The table below lists the elastic constant C44, elastic constant C12 and lattice parameter a of 16 crystals of space group P-3m1 that contain nitrogen, calculated with SevenNet-0 in SevenNet.

| crystal | C44 (GPa) | C12 (GPa) | a (Å) |
|---|---|---|---|
| Ca2NF | 1.99 | 55.19 | 3.475 |
| Zr2HfCN2 | 118.91 | 171.62 | 3.265 |
| Zr2MoN3 | 74.35 | 234.52 | 3.243 |
| Hf2MoN3 | 71.95 | 251.63 | 3.226 |
| ZrHfN2 | 100.46 | 193.04 | 3.176 |
| Nb2VCN2 | 94.07 | 245.74 | 3.091 |
| Ti2MoN3 | 125.73 | 210.92 | 2.998 |
| Ti4Fe2CN | 65.39 | 128.15 | 2.967 |
| ZrMoN2 | 88.13 | 224.68 | 2.953 |
| ZrHfMo4N6 | 95.00 | 261.04 | 2.928 |
| ZrWN2 | 62.85 | 310.11 | 2.926 |
| ZrHfW2N4 | 70.31 | 325.66 | 2.917 |
| Cr2MoN3 | 68.96 | 283.93 | 2.914 |
| HfWN2 | 82.13 | 342.95 | 2.904 |
| CrW2MoN4 | 25.87 | 374.62 | 2.845 |
| V2CrWN4 | 37.83 | 276.77 | 2.805 |

Of all the crystals here, CrW2MoN4 has the highest elastic constant C12 (374.62 GPa), while Ca2NF has the lowest (55.19 GPa). Looking down the columns, the crystals with the higher elastic constant C12 usually have the smaller lattice parameter a. Zr2MoN3 and Ti4Fe2CN go against this. The elastic constant C12 of Zr2MoN3 is higher (234.52 GPa against 128.15 GPa), but its lattice parameter a is larger than that of Ti4Fe2CN (3.243 Å against 2.967 Å). For the 5 crystals that contain tungsten, the average elastic constant C12 is 326.02 GPa. For all the others it is 205.50 GPa.